The table below holds 13 silver-doped crystals. Its columns give the distance to the site's neighbours, change in volume per atom, density of states near the Fermi level and substitution energy. The values come from calculations with HSE06 in the unnamed code.

| crystal | crystal structure | defect | mean distance to neighbours (Å) | change in volume (%) | DOS within 0.4 eV of the Fermi level (states/eV per atom) | substitution energy (eV) |
|---|---|---|---|---|---|---|
| TaC | rock salt | Ag-doped, cell of 54 atoms | 2.3449 | 0.664 | 0.23 | 6.0 |
| Ru2B3 | P6_3/mmc | Ag-doped, cell of 40 atoms | 2.2700 | 1.324 | 0.16 | 4.9 |
| RuO2 | P4_2/mnm | Ag-doped, cell of 24 atoms | 2.1581 | 2.374 | 0.31 | 4.4 |
| MgPt5P | P4/mmm | Ag-doped, cell of 28 atoms | 2.8292 | 0.673 | 0.36 | 3.3 |
| Ta2Si | I4/mcm | Ag-doped, cell of 24 atoms | 3.0291 | 0.115 | 0.41 | 2.5 |
| GaPt5P | P4/mmm | Ag-doped, cell of 28 atoms | 2.8395 | 0.762 | 0.22 | 2.1 |
| Pt2Si | I4/mmm | Ag-doped, cell of 24 atoms | 2.7294 | 1.048 | 0.21 | 2.1 |
| AlPt | P2_13 | Ag-doped, cell of 32 atoms | 2.6846 | 0.709 | 0.09 | 2.0 |
| Ta3Au | Pm-3n | Ag-doped, cell of 32 atoms | 2.9071 | 0.127 | 0.89 | 1.3 |
| SrNi2Ge | P6_3/mmc | Ag-doped, cell of 32 atoms | 2.6063 | 1.769 | 0.41 | 0.8 |
| TiAu | P4/nmm | Ag-doped, cell of 32 atoms | 2.9827 | 0.036 | 0.38 | 0.8 |
| AlPt3 | P4/mbm | Ag-doped, cell of 32 atoms | 2.8350 | 0.458 | 0.38 | 0.8 |
| Cu3Ge | P6_3/mmc | Ag-doped, cell of 24 atoms | 2.7003 | 2.324 | 0.22 | 0.5 |

The largest change in volume per atom in the table is that of Ag-doped RuO2. The smallest is that of Ag-doped TiAu. Crystals with a larger change in volume per atom mostly have a smaller distance to the site's neighbours. This is a tendency, not a strict rule. Ag-doped Pt2Si and Ag-doped TaC do not fit the tendency. Ag-doped Pt2Si has a larger change in volume per atom (1.048 %, against 0.664 % for Ag-doped TaC). Its distance to the site's neighbours is larger all the same (2.7294 Å, against 2.3449 Å). Compare Ag-doped TaC with Ag-doped MgPt5P. The change in volume per atom is almost equal, 0.664 % against 0.673 %. The distance to the site's neighbours, however, is 2.3449 Å against 2.8292 Å. The defect energies use the pure elements as the source and sink of atoms. The defects themselves are neutral.